Calculated formation energy and mean nearest-neighbour distance of crystals that contain tantalum

For 16 crystals that contain tantalum, the table gives the formation energy and mean nearest-neighbour distance as calculated with PET-OMAD-S in UPET.

<table>
<tr><th>crystal</th><th>formation energy (eV/atom)</th><th>mean nearest-neighbour distance (Å)</th></tr>
<tr><td>HfTaCu2 (P-6m2)</td><td>0.237</td><td>2.7672</td></tr>
<tr><td>TaAl (CsCl type)</td><td>0.076</td><td>2.7716</td></tr>
<tr><td>TaNb (P4/mmm)</td><td>0.001</td><td>2.8357</td></tr>
<tr><td>TiTa4Mo5 (P4/mmm)</td><td>−0.142</td><td>2.7518</td></tr>
<tr><td>TaWMo2As4 (Pmm2)</td><td>−0.262</td><td>2.5476</td></tr>
<tr><td>TaWSi2Ge2 (Cmmm)</td><td>−0.275</td><td>2.6715</td></tr>
<tr><td>Ta3WC4 (Pmmm)</td><td>−0.461</td><td>2.2013</td></tr>
<tr><td>Ta2V2SiC3 (R3m)</td><td>−0.557</td><td>2.1673</td></tr>
<tr><td>Ti3TaSi8 (Pmm2)</td><td>−0.610</td><td>2.4934</td></tr>
<tr><td>TaMoN (R3m)</td><td>−0.672</td><td>2.1342</td></tr>
<tr><td>ZrTa5C6 (P-3m1)</td><td>−0.757</td><td>2.2264</td></tr>
<tr><td>HfTi2TaSi4 (Pm)</td><td>−0.792</td><td>2.4956</td></tr>
<tr><td>TaNbN (P4/nmm)</td><td>−0.865</td><td>2.1967</td></tr>
<tr><td>Ta4NbWC2N4 (Imm2)</td><td>−0.906</td><td>2.0756</td></tr>
<tr><td>Ta2Nb5WC2N6 (I4mm)</td><td>−0.918</td><td>2.1824</td></tr>
<tr><td>TaNbP2 (Pc)</td><td>−1.067</td><td>2.5122</td></tr>
</table>

- Of all crystals in the table, TaNb has the largest mean nearest-neighbour distance (2.8357 Å) and Ta4NbWC2N4 the smallest (2.0756 Å).
- Crystals with a higher formation energy mostly have a larger mean nearest-neighbour distance as well.
- The tendency does not hold for Ta2V2SiC3 and TaNbP2. With −0.557 eV/atom against −1.067 eV/atom, Ta2V2SiC3 has the higher formation energy, yet its mean nearest-neighbour distance (2.1673 Å) is smaller than that of TaNbP2 (2.5122 Å).